Using SIESTA 5.4.2 with RPBE, we computed the mean nearest-neighbour distance and lattice parameter c of 11 crystals of space group Cm that contain oxygen. The results are listed in the table.

```
crystal	mean nearest-neighbour distance (Å)	c (Å)
MgZn3Cd2O6	2.0555	8.1104
Ta3VN4O4	1.9071	6.6677
MgZnCdO3	2.0587	8.1006
Hf2TiSnO8	2.0333	7.9482
Zn2CdO3	2.0562	8.1351
MgZnO2	2.0186	7.8400
Lu2HfSiO7	1.8690	5.2579
Mg2CdO3	2.0604	8.1407
Y2HfSiO7	1.8753	5.2573
Mg3ZnCd2O6	2.0602	8.1188
Hf2WMoO10	1.9023	7.1901
```

At the top end, the mean nearest-neighbour distance of Mg2CdO3 was 2.0604 Å. At the bottom end was Lu2HfSiO7, with a mean nearest-neighbour distance of 1.8690 Å. I found that a larger mean nearest-neighbour distance usually went together with a larger lattice parameter c. An exception to this was Ta3VN4O4: its mean nearest-neighbour distance (1.9071 Å) was larger than that of Hf2WMoO10 (1.9023 Å), but its lattice parameter c (6.6677 Å) was smaller than that of Hf2WMoO10 (7.1901 Å).